### Computed values of substitution energy, distance to the site's neighbours and change in volume per atom for boron-doped crystals

This table presents the substitution energy, distance to the site's neighbours and change in volume per atom of 17 boron-doped crystals. The values were computed with PBEsol using VASP 6.6.1.

\begin{tabular}{lrrrrr}
\hline
crystal & crystal structure & defect & substitution energy (eV) & mean distance to neighbours (Å) & change in volume (\%) \\
\hline
SiO2 & P1 & B-doped, cell of 24 atoms & 4.3 & 1.463 & -7.7 \\
Ge2PbC3 & P3m1 & B-doped, cell of 24 atoms & 0.2 & 1.782 & -4.5 \\
SiGe5N8 & Pm & B-doped, cell of 28 atoms & 0.3 & 1.605 & -3.8 \\
ZnAlGaS4 & I-4 & B-doped, cell of 35 atoms & 3.2 & 1.960 & -3.2 \\
CaSiO3 & P-1 & B-doped, cell of 30 atoms & 3.8 & 1.473 & -2.4 \\
Ge2SiN4 & R3m & B-doped, cell of 28 atoms & 3.7 & 1.722 & -2.1 \\
Mg2SiGeN4 & P2\_1 & B-doped, cell of 32 atoms & 3.7 & 1.608 & -2.0 \\
ZnCu2GeSe4 & I-4 & B-doped, cell of 32 atoms & 2.3 & 2.120 & -2.0 \\
HfTiC2 & P4/mmm & B-doped, cell of 32 atoms & 0.9 & 2.283 & 0.6 \\
ZrHfC2 & R-3m & B-doped, cell of 28 atoms & 1.1 & 2.369 & 0.7 \\
HfMoN2 & P-6m2 & B-doped, cell of 36 atoms & 1.5 & 2.251 & 0.7 \\
ZrTiCN & R3m & B-doped, cell of 28 atoms & 1.0 & 2.258 & 0.8 \\
Si3Ge2C & P3m1 & B-doped, +2.25\% biaxial strain in the (0001) plane, cell of 24 atoms & -1.2 & 1.990 & 1.0 \\
Zr4Al2CN & P-3m1 & B-doped, cell of 32 atoms & 1.3 & 2.315 & 1.0 \\
Zr4Al2CS & P-3m1 & B-doped, cell of 32 atoms & 1.2 & 2.355 & 1.1 \\
ZrHfCN & R3m & B-doped, cell of 32 atoms & 2.5 & 2.308 & 1.1 \\
Ti4CN & I-4m2 & B-doped, cell of 30 atoms & 4.0 & 2.149 & 1.3 \\
\hline
\end{tabular}

The distance to the site's neighbours ranges from 1.463 Å for B-doped SiO2 to 2.369 Å for B-doped ZrHfC2. A larger change in volume per atom is usually accompanied by a larger distance to the site's neighbours in this table. Not every crystal fits. B-doped Ti4CN has a larger change in volume per atom than B-doped ZrHfC2 (1.3 % against 0.7 %), but a smaller distance to the site's neighbours (2.149 Å against 2.369 Å). All defects considered are neutral, with energies given for atoms exchanged with the pure elements.